## Calculated volume per atom, minimum optical phonon frequency, density and density of states near the Fermi level of crystals that contain vanadium

Below are volume per atom, minimum optical phonon frequency, density and density of states near the Fermi level of 6 crystals that contain vanadium, calculated with WC using SIESTA.

```
crystal,structure,volume per atom (Å³),min. optical phonon at Γ (cm⁻¹),density (g/cm³),DOS within 0.2 eV of the Fermi level (states/eV per atom)
VTeF2,P4/mmm,19.3,62,4.661,0.868
Nb3V3Sn2,R32,16.8,93,8.276,1.366
V2RuMo,Heusler,13.6,201,9.091,0.517
VZn3,Cu3Au type,13.2,181,7.776,0.454
TiVCN,P4/mmm,9.2,253,5.657,0.506
VC,WC type,9.2,508,5.707,0.727
```

On the whole, volume per atom runs against minimum optical phonon frequency: where the minimum optical phonon frequency is higher, the volume per atom tends to be smaller. V2RuMo and VZn3 go against this: V2RuMo has the higher minimum optical phonon frequency of the two (201 cm⁻¹ against 181 cm⁻¹), yet its volume per atom is larger, 13.6 Å³ against 13.2 Å³. Of all entries, VC has the highest minimum optical phonon frequency (508 cm⁻¹) and VTeF2 the lowest (62 cm⁻¹).